Aluminium vacancies and their calculated outward shift of the neighbours and defect formation energy

We take 9 aluminium vacancies and compare their outward shift of the neighbours and defect formation energy, calculated with PBE using CP2K 2026.2.

\begin{tabular}{lrrrr}
\hline
crystal & crystal structure & defect & mean outward shift of neighbours (Å) & defect formation energy (eV) \\
\hline
Al6PN5 & P3m1 & Al vacancy (site 1 of 6), cell of 35 atoms & 0.4 & 5.742 \\
TiAl4Cu & Cmmm & Al vacancy (site 3 of 5), cell of 23 atoms & 0.0 & 0.620 \\
LaAl2Pb2 & P-3m1 & Al vacancy, cell of 29 atoms & 0.0 & 0.317 \\
Al4AsP3 & P-43m & Al vacancy, cell of 31 atoms & -0.1 & 4.842 \\
TiNb2Al9 & C2/m & Al vacancy (site 2 of 5), cell of 35 atoms & -0.1 & 2.724 \\
ScAlSb2 & R3m & Al vacancy, cell of 27 atoms & -0.1 & 2.744 \\
ScAl2 & cubic Laves & Al vacancy, cell of 23 atoms & -0.1 & 1.132 \\
SrAl4 & I4/mmm & Al vacancy (4-fold site), cell of 24 atoms & -0.2 & 0.778 \\
AlInAsP & Pm & Al vacancy (site 2 of 3), cell of 23 atoms & -0.3 & 3.967 \\
\hline
\end{tabular}

The highest defect formation energy belongs to the Al vacancy in Al6PN5, at 5.742 eV, and the lowest defect formation energy to the Al vacancy in LaAl2Pb2, at 0.317 eV. Sorting by outward shift of the neighbours does not put the defect formation energy in any recognisable order. For the 3 crystals that contain phosphorus, the mean defect formation energy comes to 4.850 eV. The others average 1.386 eV. Each defect is neutral, and the energies count atoms as exchanged with the pure elements.